### Band gaps of crystals of space group Pa-3

Using LDA as implemented in Quantum ESPRESSO, we computed the band gaps of 8 crystals of space group Pa-3, and the table shows them side by side. All geometries had first been relaxed with PBEsol, a different method from the one used here. Unlike the other columns, the mean atomic mass comes straight from the formula rather than from the calculations.

```
crystal,band gap (eV),mean atomic mass (u)
AlN,2.2,20
AlP,1.0,29
MnS2,0.0,40
AlAs,0.3,51
AlSb,0.0,74
RuSe2,0.1,86
OsSe2,0.0,116
PtSb2,0.0,146
```

In most rows, band gap and mean atomic mass pull in opposite directions: a larger band gap usually comes with a lower mean atomic mass. The rule does not hold for every pair. RuSe2 has a larger band gap than MnS2 (0.1 eV against 0.0 eV), yet a higher mean atomic mass (86 u against 40 u). Replacing one element, step by step, by the one below it in the same group lowers the band gap throughout: AlN 2.2 eV, AlP 1.0 eV, AlAs 0.3 eV, AlSb 0.0 eV. Among the 4 crystals that contain aluminium, the mean band gap is 0.9 eV, compared with 0.0 eV among the others. LDA tends to give band gaps that are smaller than the measured values.